Using GPAW and r2SCAN, the lattice parameter a, formation energy and minimum direct gap were calculated for 7 crystals of space group Fmm2 that contain selenium. The results are tabulated below. The mean atomic mass column follows from the formula of each crystal and is included for reference.

```
crystal       a (Å)  formation energy (eV/atom)  minimum direct gap (eV)  mean atomic mass (u)
Mg2Zn2Te3Se   8.653                       -0.87                    2.054                  80.1
Li2ZnGeSe2S2  7.571                       -0.95                    1.669                  46.7
Ga2In2Te3Se   7.044                       -0.30                    0.690                 103.9
ZnAg2GeSe2S2  7.618                       -0.41                    0.411                  72.0
ZnCu2GeSe2S2  7.617                       -0.50                    0.381                  60.9
Ga4TeSeS2     6.247                       -0.44                    0.261                  68.7
In4TeSe2S     6.822                       -0.51                    0.149                  97.1
```

In general, the minimum direct gap rises with the lattice parameter a, though not in every case. A case that does not fit is the comparison of ZnAg2GeSe2S2 (lattice parameter a 7.618 Å, minimum direct gap 0.411 eV) with Li2ZnGeSe2S2 (lattice parameter a 7.571 Å, minimum direct gap 1.669 eV), where the larger lattice parameter a is accompanied by a smaller minimum direct gap.